## Computed ionisation energy, minimum direct gap and electron affinity of some films that contain tin

Here we compare 10 films that contain tin by their ionisation energy, minimum direct gap and electron affinity. The values are not measured but calculated, with revTPSS in VASP. The geometries were not relaxed with the method used here but beforehand with r2SCAN.

```
crystal          crystal structure             film  ionisation energy (eV)  minimum direct gap (eV)  electron affinity (eV)
Cs2SnCl6(111)                Fm-3m           18.6 Å                     6.9                     3.09                     3.8
HfSnO4(110)                 I4_1md            9.7 Å                     7.8                     2.61                     5.2
GeSnO4(100)                P-42_1m            9.2 Å                     7.9                     1.88                     6.1
SnPb2Se3(11-20)              P-3m1            4.3 Å                     4.6                     1.55                     3.2
Sn3TeSe2(11-20)              P-3m1            4.4 Å                     4.7                     1.39                     3.6
Sn3Te2Se(11-20)              P-3m1            4.4 Å                     4.7                     1.26                     3.6
Si3Ge2Sn(11-20)               P3m1  8.1 Å, H-capped                     4.6                     1.19                     3.5
TiSnS4(110)                   Imma            5.0 Å                     6.1                     1.03                     5.1
SnO2(001)                 P4_2/mnm            4.8 Å                     6.2                     0.97                     5.5
SnPb2Te2Se(100)               Imm2            8.9 Å                     4.4                     0.59                     3.8
```

Crystals with a larger electron affinity mostly have a higher ionisation energy as well. The tendency has exceptions. One is SnPb2Te2Se(100), which has a larger electron affinity than Sn3TeSe2(11-20) (3.8 eV against 3.6 eV) but an ionisation energy of 4.4 eV, lower than the 4.7 eV of Sn3TeSe2(11-20). No crystal in the table exceeds GeSnO4(100) in electron affinity, which reaches 6.1 eV there, and none falls below SnPb2Se3(11-20), at 3.2 eV.